A table of crystals of space group R3m with bulk modulus and elastic constant C33

This table lists 12 crystals of space group R3m. For each one it gives the bulk modulus and elastic constant C33. All values were calculated with PET-OMat-S in UPET 0.3.1.

```
crystal      bulk modulus (GPa)  C33 (GPa)
Al5B2N7                   213.5        539
TiNbWC2                   231.4        401
HfCrCN                    221.8        380
Fe2CoNi2Pt3               202.1        334
Zr3N2                     164.6        317
Ti3Cu7Mo3                 159.5        229
Al2In2AsN5                127.8        194
Al2Ga3As2P3                71.0        149
Mg2Be2TeSe3                48.9        115
Si2Sn3                     46.3         94
In5Sb2As2P                 43.2         83
Zn5Cd2Te6S                 40.1         82
```

The bulk modulus runs from 40.1 GPa for Zn5Cd2Te6S up to 231.4 GPa for TiNbWC2. Now compare the elastic constant C33 with the bulk modulus. A higher elastic constant C33 mostly comes with a higher bulk modulus. The trend isn't perfect. Compare Al5B2N7 with TiNbWC2. Elastic constant C33: 539 GPa and 401 GPa. Bulk modulus: 213.5 GPa and 231.4 GPa. So Al5B2N7 has the higher elastic constant C33, but its bulk modulus is lower. Now group them. Crystals that contain nitrogen: 4 of them, mean bulk modulus 181.9 GPa. All the others: mean bulk modulus 105.3 GPa.